Maximum zone-centre phonon frequency without LO shift, minimum optical phonon frequency and density for a set of crystals that contain palladium

For 12 crystals that contain palladium, the maximum zone-centre phonon frequency without LO shift, minimum optical phonon frequency and density were calculated with LDA using GPAW, and the results are collected in the table below.

```
crystal	structure	max. phonon at Γ, no LO shift (cm⁻¹)	min. optical phonon at Γ (cm⁻¹)	density (g/cm³)
BaPd2P2	I4/mmm	276.4	57.67	7.6
HgPd2Sb	Heusler	121.4	100.00	12.9
ScGaPd2	Heusler	244.1	100.97	9.0
ScAlPd2	Heusler	277.0	103.04	7.8
LuPd3	Cu3Au type	190.2	120.69	13.0
LiIn2Pd	Heusler	320.1	129.84	8.6
MgPd3	Cu3Au type	273.1	143.69	9.9
LiGa2Pd	Heusler	364.3	150.76	7.7
Ga2Pd	antifluorite	187.1	168.16	8.2
VPd	P4/mmm	245.2	173.29	9.8
HfPdGe	half-Heusler	212.8	176.42	10.9
PdSi2	fluorite	274.8	251.62	5.8
```

Among these crystals, the density is highest for LuPd3 (13.0 g/cm³) and lowest for PdSi2 (5.8 g/cm³). As a general tendency, rather than a rule, the crystals with a higher maximum zone-centre phonon frequency without LO shift are those with a lower density. MgPd3 departs from this tendency: its maximum zone-centre phonon frequency without LO shift is higher than that of Ga2Pd (273.1 cm⁻¹ against 187.1 cm⁻¹), yet its density is higher (9.9 g/cm³ against 8.2 g/cm³). LuPd3 and Ga2Pd have nearly the same maximum zone-centre phonon frequency without LO shift (190.2 cm⁻¹ and 187.1 cm⁻¹), yet their density differs clearly (13.0 g/cm³ against 8.2 g/cm³).